## Lattice parameter a, band gap and density of crystals of space group I-4m2 that contain phosphorus

We calculated the lattice parameter a, band gap and density of 8 crystals of space group I-4m2 that contain phosphorus with revTPSS, using VASP 6.6.1, and collected the results in the table below. Unlike the other columns, the mean atomic mass needs no calculation. The formula gives it.

```
crystal     a (Å)  band gap (eV)  density (g/cm³)  mean atomic mass (u)
AlIn2P3    4.0736           1.40             4.04                 58.26
AlB2PN2    2.9838           1.00             3.17                 17.93
GaIn2Bi2P  4.4677           0.00             6.50                124.72
Al2InAsP2  4.0189           1.51             3.68                 50.94
AlIn4P5    4.1199           1.07             4.30                 64.11
GaIn2Sb2P  4.3815           0.00             5.34                 95.64
AlIn2PN2   3.6584           0.00             5.35                 52.60
Ga2CuPS2   3.7842           0.52             4.28                 49.68
```

By lattice parameter a, GaIn2Bi2P comes out on top with 4.4677 Å and AlB2PN2 at the bottom with 2.9838 Å. As a rule, a higher mean atomic mass comes with a larger lattice parameter a here, with some exceptions. AlIn2PN2 and Al2InAsP2 run the other way. The mean atomic mass of AlIn2PN2, at 52.60 u, is higher than the 50.94 u of Al2InAsP2, yet the lattice parameter a of AlIn2PN2 is smaller, at 3.6584 Å against 4.0189 Å. The mean lattice parameter a is 4.2111 Å among the 3 crystals that contain gallium and 3.7709 Å among the others.